# Table of Debye temperature, volume per atom, density and formation energy for crystals that contain cobalt

Calculations with SevenNet-l3i5 in SevenNet give the Debye temperature, volume per atom, density and formation energy of the 14 crystals that contain cobalt shown in the table.

| crystal | structure | elastic Debye temperature (K) | volume per atom (Å³) | density (g/cm³) | formation energy (eV/atom) |
|---|---|---|---|---|---|
| Cr3FeCoMoB4 | Pm | 662 | 9.3 | 7.3 | -0.42 |
| Co3Ni2Cu3 | P2/m | 425 | 11.1 | 9.0 | 0.06 |
| Co2NiCu | P2/m | 441 | 11.2 | 8.9 | 0.05 |
| CoCu | Cmmm | 399 | 11.3 | 9.0 | 0.11 |
| FeCo | CsCl type | 306 | 11.5 | 8.3 | -0.04 |
| Co3Pd | Imm2 | 360 | 12.3 | 9.6 | 0.06 |
| MnCo5Pt2 | I4/mmm | 395 | 12.4 | 12.4 | -0.07 |
| MnAl5Co2NiPt | Pm | 389 | 12.6 | 7.4 | -0.67 |
| Al7Co4Ni3 | P3m1 | 394 | 12.9 | 5.5 | -0.14 |
| Nb2Co7WMo3 | R3m | 410 | 13.1 | 10.5 | -0.13 |
| TiCoSi | half-Heusler | 404 | 14.2 | 5.3 | -0.73 |
| NbMnInCo | F-43m | 235 | 14.8 | 9.0 | -0.07 |
| CoNiPt2Ge4 | Pm | 243 | 15.1 | 11.0 | -0.39 |
| Zr4CoPt3Si4 | Pm | 333 | 16.2 | 9.6 | -1.09 |

Crystals with a higher Debye temperature tend to have a smaller volume per atom. Compare TiCoSi and FeCo: the Debye temperature is 404 K for TiCoSi and 306 K for FeCo, so TiCoSi has the higher Debye temperature. Its volume per atom, however, is larger: 14.2 Å³ against 11.5 Å³.